Here we have 11 films that contain indium, and for each one the electron affinity, ionisation energy and minimum direct gap were calculated with revPBE+D3(BJ), using CP2K 2026.2. Before any of this, the structures had been relaxed with a different method, PBE.

```json
[
  {"crystal": "In5AsP4(100)", "crystal structure": "I-4m2", "film": "4.2 Å", "electron affinity (eV)": 3.48, "ionisation energy (eV)": 5.2, "minimum direct gap (eV)": 1.756},
  {"crystal": "Al2GaIn2P5(11-20)", "crystal structure": "R3m", "film": "8.0 Å", "electron affinity (eV)": 4.06, "ionisation energy (eV)": 5.6, "minimum direct gap (eV)": 1.747},
  {"crystal": "InAs(110)", "crystal structure": "zinc blende", "film": "10.9 Å", "electron affinity (eV)": 4.16, "ionisation energy (eV)": 4.8, "minimum direct gap (eV)": 0.642},
  {"crystal": "InAlN2(11-20)", "crystal structure": "P3m1", "film": "8.3 Å", "electron affinity (eV)": 4.18, "ionisation energy (eV)": 5.2, "minimum direct gap (eV)": 1.015},
  {"crystal": "GaIn4Sb3As2(11-20)", "crystal structure": "R3m", "film": "6.8 Å", "electron affinity (eV)": 4.25, "ionisation energy (eV)": 4.7, "minimum direct gap (eV)": 0.672},
  {"crystal": "InBP2(11-20)", "crystal structure": "R3m", "film": "7.4 Å", "electron affinity (eV)": 4.28, "ionisation energy (eV)": 4.9, "minimum direct gap (eV)": 0.825},
  {"crystal": "GaInCu2O4(11-20)", "crystal structure": "P-3m1", "film": "8.0 Å", "electron affinity (eV)": 4.32, "ionisation energy (eV)": 4.5, "minimum direct gap (eV)": 0.182},
  {"crystal": "GaInAsN(11-20)", "crystal structure": "P3m1", "film": "5.6 Å", "electron affinity (eV)": 4.42, "ionisation energy (eV)": 4.7, "minimum direct gap (eV)": 0.726},
  {"crystal": "InN(11-20)", "crystal structure": "wurtzite", "film": "5.3 Å", "electron affinity (eV)": 4.66, "ionisation energy (eV)": 5.1, "minimum direct gap (eV)": 0.416},
  {"crystal": "AlGaInP3(010)", "crystal structure": "Cm", "film": "6.0 Å", "electron affinity (eV)": 4.77, "ionisation energy (eV)": 5.5, "minimum direct gap (eV)": 0.939},
  {"crystal": "GaInO3(100)", "crystal structure": "C2/m", "film": "19.4 Å", "electron affinity (eV)": 4.99, "ionisation energy (eV)": 6.6, "minimum direct gap (eV)": 1.643}
]
```

If you run down the column, In5AsP4(100) has the largest minimum direct gap at 1.756 eV, and GaInCu2O4(11-20) has the smallest at 0.182 eV. There is a tendency here: where the minimum direct gap is larger, the ionisation energy is usually higher too.

An exception is GaInAsN(11-20): its minimum direct gap is larger than that of InN(11-20) (0.726 eV against 0.416 eV), yet its ionisation energy is lower (4.7 eV against 5.1 eV). Averaged over the 4 crystals that contain phosphorus, the minimum direct gap is 1.317 eV. For the remaining ones it is 0.757 eV.